For 11 crystals that contain zirconium, the mean nearest-neighbour distance and density were calculated with rigid-ion Morse in LAMMPS. The values are given below. The mean atomic mass requires no calculation beyond the formula.

<table>
<tr><th>crystal</th><th>mean nearest-neighbour distance (Å)</th><th>mean atomic mass (u)</th><th>density (g/cm³)</th></tr>
<tr><td>ZrTi3O8 (Cmmm)</td><td>1.97</td><td>30.2</td><td>4.5</td></tr>
<tr><td>ZrGeO4 (P4/mmm)</td><td>2.13</td><td>38.0</td><td>6.2</td></tr>
<tr><td>ZrSi2GeO8 (P3m1)</td><td>1.66</td><td>29.0</td><td>2.2</td></tr>
<tr><td>Zr2TiGeO8 (I-4)</td><td>1.84</td><td>35.9</td><td>5.5</td></tr>
<tr><td>Zr2Sn3O10 (Cmmm)</td><td>2.06</td><td>46.6</td><td>6.3</td></tr>
<tr><td>Zr2SiSnO8 (P-1)</td><td>1.93</td><td>38.1</td><td>5.5</td></tr>
<tr><td>ZrSiGe2O8 (Pm)</td><td>1.85</td><td>32.7</td><td>5.5</td></tr>
<tr><td>ZrSiO4 (Pmmm)</td><td>1.91</td><td>30.6</td><td>4.7</td></tr>
<tr><td>ZrSi3O8 (Fmm2)</td><td>1.64</td><td>25.3</td><td>2.0</td></tr>
<tr><td>ZrSiO4 (P4/mmm)</td><td>2.10</td><td>30.6</td><td>5.2</td></tr>
<tr><td>Zr3SnO8 (Immm)</td><td>2.07</td><td>43.4</td><td>5.7</td></tr>
</table>

As a rule, the mean atomic mass rises with the density in this table. An exception is ZrGeO4: its density is higher than that of Zr2SiSnO8 (6.2 g/cm³ against 5.5 g/cm³), yet its mean atomic mass is lower (38.0 u against 38.1 u). Zr2SiSnO8 is less dense than ZrGeO4 even though its atoms are heavier. The reason is the larger volume per atom of Zr2SiSnO8, 11.402 Å³, compared with 10.095 Å³ for ZrGeO4. Density is mean atomic mass over volume per atom. Mean density: 4.2 g/cm³ for the 6 crystals that contain silicon, 5.6 g/cm³ for all others. Similar density, different mean atomic mass: ZrGeO4 has 6.2 g/cm³ and 38.0 u, Zr2Sn3O10 has 6.3 g/cm³ and 46.6 u. The highest density in the table is found for Zr2Sn3O10 (6.3 g/cm³), the lowest for ZrSi3O8 (2.0 g/cm³).